Below are the maximum shift of a host atom and outward shift of the neighbours of 7 point defects in crystals that contain arsenic. All values were calculated with PET-OMAD-S in UPET 0.3.1.

\begin{tabular}{lrrrr}
\hline
crystal & crystal structure & defect & max. shift of a host atom (Å) & mean outward shift of neighbours (Å) \\
\hline
In2AsN & R3m & In-on-As antisite, cell of 28 atoms & 0.822 & -0.290 \\
AlGaBiAs & R3m & Ga vacancy, cell of 27 atoms & 0.573 & -0.225 \\
Ga3AlAs4 & P-4m2 & Ga vacancy (site 2 of 2), +1\% biaxial strain in the (001) plane, cell of 31 atoms & 0.226 & -0.216 \\
Ga8SbAs6P & Pmm2 & P-on-Ga antisite (next to 3 As and 1 P), cell of 32 atoms & 0.043 & -0.038 \\
GaIn7Sb7As & Cm & Ga-on-In antisite (site 3 of 7), cell of 32 atoms & 0.160 & -0.120 \\
Al4Ga2As3N3 & P3m1 & Ga vacancy (4-fold site), cell of 35 atoms & 0.418 & 0.088 \\
AlGa2As3 & Imm2 & As-on-Al antisite, cell of 30 atoms & 0.094 & 0.088 \\
\hline
\end{tabular}

As a tendency, crystals with a larger maximum shift of a host atom showed a smaller outward shift of the neighbours. The Ga vacancy in Al4Ga2As3N3 and the Ga-on-In antisite in GaIn7Sb7As went against this. The Ga vacancy in Al4Ga2As3N3 had the larger maximum shift of a host atom, 0.418 Å against 0.160 Å, but its outward shift of the neighbours, 0.088 Å, was larger than the −0.120 Å of the Ga-on-In antisite in GaIn7Sb7As.